Density and volume per atom of crystals that contain selenium

For 15 crystals that contain selenium, the table gives the density and volume per atom that PBE calculations in VASP yield. Unlike the other columns, the mean atomic mass comes from the formula alone, not from the calculations.

| crystal | structure | density (g/cm³) | mean atomic mass (u) | volume per atom (Å³) |
|---|---|---|---|---|
| CaBeSe | P6_3/mmc | 3.64 | 42.69 | 19.5 |
| Be3Se2S | Imm2 | 3.67 | 36.17 | 16.4 |
| Sn3SbSe | Pm-3m | 5.00 | 111.37 | 37.0 |
| Ti2SeS | Pmn2_1 | 5.22 | 51.69 | 16.4 |
| InSe5 | P6/mmm | 5.22 | 84.95 | 27.0 |
| Ti2Se3 | R-3m | 5.57 | 66.53 | 19.8 |
| Sn4Se3S | P1 | 5.59 | 92.98 | 27.6 |
| NaSe7 | Fm-3m | 5.75 | 71.97 | 20.8 |
| Ti3Se | P6_3/mmc | 5.78 | 55.64 | 16.0 |
| Sn2Te3Se | R-3m | 6.61 | 116.53 | 29.3 |
| LuPbSe3Br | P3m1 | 6.64 | 116.50 | 29.1 |
| Sb5Se | F-43m | 6.77 | 114.63 | 28.1 |
| Sb3Se | Fm-3m | 7.20 | 111.06 | 25.6 |
| PbSe | I4mm | 7.88 | 143.09 | 30.1 |
| PdPtSe2 | Pmmm | 8.52 | 114.86 | 22.4 |

Of all entries, Sn3SbSe has the largest volume per atom, at 37.0 Å³, and Ti3Se the smallest volume per atom, at 16.0 Å³. The volume per atom and the mean atomic mass tend to rise together: a larger volume per atom usually comes with a higher mean atomic mass. Compare Sn3SbSe with LuPbSe3Br: the volume per atom is 37.0 Å³ for Sn3SbSe and 29.1 Å³ for LuPbSe3Br, while the mean atomic mass is 111.37 u and 116.50 u. So the crystal with the larger volume per atom here has the lower mean atomic mass. Another exception comes from Sn4Se3S and PdPtSe2. The volume per atom of Sn4Se3S is larger (27.6 Å³ versus 22.4 Å³), yet Sn4Se3S has a lower mean atomic mass than PdPtSe2, with 92.98 u compared with 114.86 u. The mean volume per atom is 31.3 Å³ among the 3 crystals that contain tin, compared with 22.6 Å³ among the others.